This section treats 6 films with (001) faces. The table gives their ionisation energy and band gap, each computed with HSE06@PBE in GPAW. The geometries rest on PBE, with which we relax each crystal before the calculations reported here.

\begin{tabular}{lrrrr}
\hline
crystal & crystal structure & film & ionisation energy (eV) & band gap (eV) \\
\hline
HfO2(001) & rutile & 9.7 Å & 7.27 & 5.500 \\
SrMoO4(001) & I4\_1/a & 12.2 Å & 8.39 & 5.473 \\
MgS(001) & – & 10 Å, Mg at the surface & 6.27 & 3.961 \\
Rb5H4Cl(001) & I4/mmm & 12.4 Å & 4.35 & 3.626 \\
Si(001) & diamond & 5.5 Å, H-capped & 5.80 & 2.732 \\
Ge(001) & P4\_32\_12 & 5.3 Å, H-capped & 5.60 & 2.455 \\
\hline
\end{tabular}

The ionisation energy spans a range from 4.35 eV for Rb5H4Cl(001) to 8.39 eV for SrMoO4(001). As a rule, though not without exception, the crystals with the higher ionisation energy also show the larger band gap. SrMoO4(001) and HfO2(001) depart from the trend. With an ionisation energy of 8.39 eV, SrMoO4(001) exceeds HfO2(001) (7.27 eV), yet the band gap of SrMoO4(001), 5.473 eV, is smaller than that of HfO2(001), 5.500 eV.